# A table of effective electron masses for crystals of space group R-3m

Using VASP with TPSS, the effective electron masses were calculated for 6 crystals of space group R-3m. The table below shows what came out. The atomic positions and cell shapes come from an earlier relaxation with PBEsol. The mean atomic mass is given for reference. It follows from the formula and is not something the calculations produce.

| crystal | mean atomic mass (u) | electron mass (mₑ) |
|---|---|---|
| AlCuO2 | 30.6 | 0.683 |
| Y2ScGaN4 | 43.6 | 0.301 |
| Y2Al3In3N8 | 44.7 | 0.444 |
| CrCuS2 | 44.9 | 0.843 |
| Zr3Hf2O10 | 52.7 | 0.882 |
| CdPbSe2 | 119.4 | 0.202 |

Sorting the crystals by mean atomic mass does not bring any order into the effective electron mass. In this table, the two properties are not clearly related. The effective electron mass spans a range from 0.202 mₑ for CdPbSe2 up to 0.882 mₑ for Zr3Hf2O10. These are the smallest and largest values in the table. It is instructive to compare Y2Al3In3N8 with CrCuS2. Their mean atomic mass is almost the same (44.7 u and 44.9 u), yet the effective electron mass is 0.444 mₑ for Y2Al3In3N8 and 0.843 mₑ for CrCuS2.